r2SCAN calculations performed in VASP 6.6.1 provide the maximum atomic spin moment and maximum gap near the Fermi level of the 12 point defects in crystals that contain nitrogen collected here. The calculations were performed on structures relaxed beforehand with PBEsol.

\begin{tabular}{lrrrr}
\hline
crystal & crystal structure & defect & max. spin moment of an atom (μB) & max. gap near the Fermi level (eV) \\
\hline
Si2GeN4 & Cc & N vacancy (site 1 of 4), cell of 27 atoms & 0.1 & 1.1 \\
Si3N4 & P31c & close pair of C dopants, cell of 28 atoms & 0.4 & 3.0 \\
Li4NF & I4\_1/a & N vacancy, cell of 23 atoms & 0.0 & 0.7 \\
Si3Ge3N8 & R3 & N vacancy (next to 3 Ge), cell of 27 atoms & 0.1 & 1.7 \\
LiH2N & I-4 & N vacancy, cell of 31 atoms & 0.1 & 2.9 \\
Sc2AlGaN4 & I-4 & Sc vacancy (site 2 of 2), cell of 31 atoms & 0.2 & 1.6 \\
Ge3Sn3N8 & Pm & Sn vacancy (site 1 of 3), cell of 27 atoms & 0.6 & 0.5 \\
AlN & zinc blende & N vacancy, cell of 53 atoms & 0.0 & 2.9 \\
Si2CN4 & Aea2 & Si vacancy, cell of 27 atoms & 0.6 & 3.8 \\
Si5GeN8 & I-4 & O-doped, cell of 28 atoms & 0.4 & 1.7 \\
Ca2IN & R-3m & Ca vacancy, cell of 27 atoms & 0.4 & 2.2 \\
GaN & wurtzite & N interstitial, cell of 37 atoms & 0.4 & 0.4 \\
\hline
\end{tabular}

The maximum gap near the Fermi level shows no systematic dependence on the maximum atomic spin moment for these crystals. The maximum gap near the Fermi level ranges from 0.4 eV for the N interstitial in GaN to 3.8 eV for the Si vacancy in Si2CN4.